## Mean nearest-neighbour distance and density of crystals that contain aluminium

PET-OMAD-S+D3(BJ) calculations in UPET give the mean nearest-neighbour distance and density of the 11 crystals that contain aluminium listed here. The mean atomic mass is not a calculated result but follows from the formula.

| crystal | structure | mean nearest-neighbour distance (Å) | density (g/cm³) | mean atomic mass (u) |
|---|---|---|---|---|
| Al2O3 | P6_1 | 1.7603 | 2.8 | 20.4 |
| Al4C3 | R-3m | 1.9530 | 3.0 | 20.6 |
| Al4N3F3 | C2 | 1.8687 | 3.6 | 20.7 |
| Al2CS | R3m | 2.0228 | 2.7 | 24.5 |
| Y3Sc2Al6InN12 | P31m | 1.9508 | 4.3 | 33.4 |
| Al4AsP3 | R3m | 2.3575 | 2.8 | 34.5 |
| Sc2AlInN4 | P4mm | 2.1075 | 5.6 | 36.0 |
| Al2InP3 | P3m1 | 2.3708 | 3.4 | 43.6 |
| Al2SbP | P3m1 | 2.4278 | 3.6 | 51.7 |
| Al3Sb2P | Imm2 | 2.4482 | 3.9 | 59.2 |
| AlIn3As4 | R3m | 2.5396 | 5.4 | 83.9 |

The mean nearest-neighbour distance mostly rises with the mean atomic mass: a higher mean atomic mass tends to mean a larger mean nearest-neighbour distance. Against this tendency, Al4N3F3 has a higher mean atomic mass than Al4C3 (20.7 u against 20.6 u) and yet a smaller mean nearest-neighbour distance (1.8687 Å against 1.9530 Å). AlIn3As4 has the largest mean nearest-neighbour distance, 2.5396 Å, and Al2O3 the smallest, 1.7603 Å.